This table gives density and mean nearest-neighbour distance for 8 crystals of space group P-6m2. The values are not measured. They were calculated with optB88-vdW, using CP2K.

| crystal | density (g/cm³) | mean nearest-neighbour distance (Å) |
|---|---|---|
| Sc2AlBi3 | 7.269 | 3.025 |
| Sc2AlSb3 | 5.162 | 2.941 |
| HgPbSe2 | 6.636 | 2.761 |
| Sc2AlAs3 | 4.585 | 2.735 |
| Sc2AlP3 | 3.150 | 2.631 |
| ScZn2S3F | 4.325 | 2.433 |
| ZnCd5O6 | 6.495 | 2.218 |
| HfWC2 | 12.096 | 2.147 |

Knowing the density of a crystal in this table does not tell us much about its mean nearest-neighbour distance. The series Sc2AlP3 2.631 Å, Sc2AlAs3 2.735 Å, Sc2AlSb3 2.941 Å, Sc2AlBi3 3.025 Å differs in one element only, which moves down a group of the periodic table. Along the series the mean nearest-neighbour distance increases at every step.